Cohesive energy and volume per atom of crystals of two elements

This table contains 9 crystals of two elements together with their cohesive energy and volume per atom, each calculated with PBEsol as implemented in the unnamed plane-wave code.

| crystal | structure | cohesive energy (eV/atom) | volume per atom (Å³) |
|---|---|---|---|
| TiO2 | P2_1/c | 7.32 | 9.54 |
| Ag2S | Cmcm | 3.21 | 19.39 |
| WP2 | Cmc2_1 | 6.15 | 14.47 |
| ZnS | P6_3mc | 3.30 | 19.21 |
| AlIr | CsCl type | 7.03 | 13.36 |
| MoP | P-6m2 | 6.28 | 14.13 |
| TiS2 | Fd-3m | 5.53 | 18.56 |
| ScAu | CsCl type | 4.97 | 18.91 |
| BaF2 | P6_3/mmc | 5.41 | 16.43 |

Crystals with a higher cohesive energy tend to have a smaller volume per atom, although not without exception. Although the cohesive energy of TiS2 (5.53 eV/atom) is higher than that of BaF2 (5.41 eV/atom), the volume per atom of TiS2 (18.56 Å³) is larger than that of BaF2 (16.43 Å³).